Data brief: band gap and electron affinity of films with (110) faces

For each of 7 films with (110) faces, the table gives the band gap and electron affinity as calculated with optB88-vdW in SIESTA. Each structure had first been relaxed with PBEsol.

```
crystal          crystal structure    film  band gap (eV)  electron affinity (eV)
Ca2Ti2MnO8(110)               C2/m  10.4 Å          1.762                     3.7
Ta2O5(110)                    Cmmm   3.7 Å          2.746                     4.0
MgCdTe2(110)                 I-42d   4.6 Å          2.611                     3.2
ZnSnSb2(110)                 I-42d   4.4 Å          0.528                     4.3
TaGaO4(110)               I4_1/amd   9.1 Å          3.358                     4.4
InN(110)               zinc blende   3.5 Å          1.268                     4.3
Sc3Al2N5(110)               I4/mmm   4.3 Å          1.311                     2.3
```

In this table the band gap and the electron affinity show no clear relation. The mean band gap is 2.622 eV over the 3 crystals that contain oxygen and 1.429 eV over the remainder. The largest band gap belongs to TaGaO4(110) and the smallest band gap to ZnSnSb2(110).